Change in volume per atom and distance to the site's neighbours of aluminium-doped crystals

For 7 aluminium-doped crystals, the change in volume per atom and distance to the site's neighbours were calculated with MACE-MPA-0 using MACE. The results are collected in the following table.

| crystal | crystal structure | defect | change in volume (%) | mean distance to neighbours (Å) |
|---|---|---|---|---|
| Cr2CdSe4 | spinel | Al-doped, cell of 28 atoms | -2.17 | 2.4690 |
| Cu2ZnSnS4 | I-4 | Al-doped, cell of 32 atoms | -1.78 | 2.2943 |
| MgSc2S4 | spinel | Al-doped, cell of 28 atoms | -1.60 | 2.4716 |
| SiGe2Sn | P3m1 | Al-doped, cell of 36 atoms | -1.10 | 2.5015 |
| Cu2GeSe3 | Imm2 | Al-doped, cell of 30 atoms | -0.37 | 2.4360 |
| TiTaSi4 | F222 | Al-doped, cell of 36 atoms | 0.43 | 2.8525 |
| Si3N4 | P31c | Al-doped, cell of 28 atoms | 1.04 | 1.8423 |

The crystals Al-doped Si3N4 and Al-doped Cr2CdSe4 mark the two ends of the range in change in volume per atom, with 1.04 % and -2.17 %, respectively. For the crystals considered here, the distance to the site's neighbours and the change in volume per atom vary largely independently of each other. The crystals Al-doped Cr2CdSe4 and Al-doped Cu2GeSe3 have nearly the same distance to the site's neighbours (2.4690 Å and 2.4360 Å) but clearly different values of change in volume per atom (-2.17 % and -0.37 %). For the rest of the table the mean change in volume per atom is -1.48 %, whereas for the 3 crystals that contain silicon it is 0.12 %.